## Work function and density of states near the Fermi level of films that contain indium

The work function and density of states near the Fermi level of 13 films that contain indium follow. They were calculated with the unnamed plane-wave code, using HSE06. Structures: relaxed first with r2SCAN, a separate method.

| crystal | crystal structure | film | work function (eV) | DOS within 0.2 eV of the Fermi level (states/eV per atom) |
|---|---|---|---|---|
| InNi3(0001) | P6_3/mmc | 6.2 Å | 4.473 | 0.24 |
| InAs(110) | rock salt | 8.0 Å | 4.871 | 0.28 |
| In2Ag(100) | I4/mcm | 13.6 Å | 4.015 | 0.39 |
| La4InTe3(100) | I4/mmm | 6.4 Å | 3.185 | 0.41 |
| Ti3In3Ir2(10-10) | P-62m | 6.3 Å | 4.338 | 0.45 |
| V2In(110) | I4/mmm | 11.2 Å | 4.528 | 0.53 |
| Hf2In5(100) | P4/mbm | 15.3 Å | 3.820 | 0.54 |
| La2GaIn(110) | P4/mmm | 10.7 Å | 2.921 | 0.60 |
| InPt3(311) | Cu3Au type | 4.8 Å | 4.775 | 0.62 |
| Zr3AlIn2(110) | P4/mmm | 8.7 Å | 3.868 | 0.77 |
| Nb8In(110) | I4/mmm | 20.8 Å | 4.541 | 0.85 |
| Ti2In5(100) | P4/mbm | 5.0 Å | 3.940 | 0.96 |
| Sc6In2O(111) | Fm-3m | 5.1 Å | 4.091 | 0.99 |

The work function ranges from 2.921 eV for La2GaIn(110) to 4.871 eV for InAs(110). The work function does not predict the density of states near the Fermi level here. No clear tendency is visible.